## Net spin moments per atom for a set of crystals of space group P4/mmm that contain platinum

Please find below the net spin moments per atom of 16 crystals of space group P4/mmm that contain platinum, which I calculated with r2SCAN in VASP 6.6.1. For the structures themselves, I relied on an earlier relaxation with PBE. Unlike the other columns, the mean atomic mass is taken from the formula rather than from the calculations.

```
crystal,net moment per atom (μB),mean atomic mass (u)
Fe9CoPt2,2.38,79.31
Fe8Co7Pt,2.32,65.90
Fe9PdPt2,2.32,83.27
Fe9NiPt2,2.31,79.29
Fe6PtSi,2.02,69.78
Fe2NiCuPt4,1.16,126.78
MnNi6Pt,1.07,75.27
FeCuPt2,1.06,127.39
Ni9PtRu2,0.97,77.12
AgPtRu4,0.85,117.87
Fe2Pd9Pt,0.85,105.38
Ni9PdPt2,0.70,85.40
NiPt,0.63,126.89
NiPt2Ru,0.48,137.48
FePt,0.00,125.46
FePt3,0.00,160.27
```

- Crystals with a higher mean atomic mass tend, on the whole, to have a smaller net spin moment per atom.
- This does not hold for Fe9CoPt2 and Fe6PtSi. The mean atomic mass of Fe9CoPt2 is higher, at 79.31 u against 69.78 u, but its net spin moment per atom is larger, at 2.38 μB against 2.02 μB.
- A further exception concerns Fe9PdPt2 and MnNi6Pt: Fe9PdPt2 has the higher mean atomic mass of the two (83.27 u against 75.27 u), yet its net spin moment per atom is larger than that of MnNi6Pt (2.32 μB against 1.07 μB).
- For Fe2NiCuPt4 and FePt, the mean atomic mass hardly differs (126.78 u against 125.46 u), while the net spin moment per atom differs clearly (1.16 μB against 0.00 μB).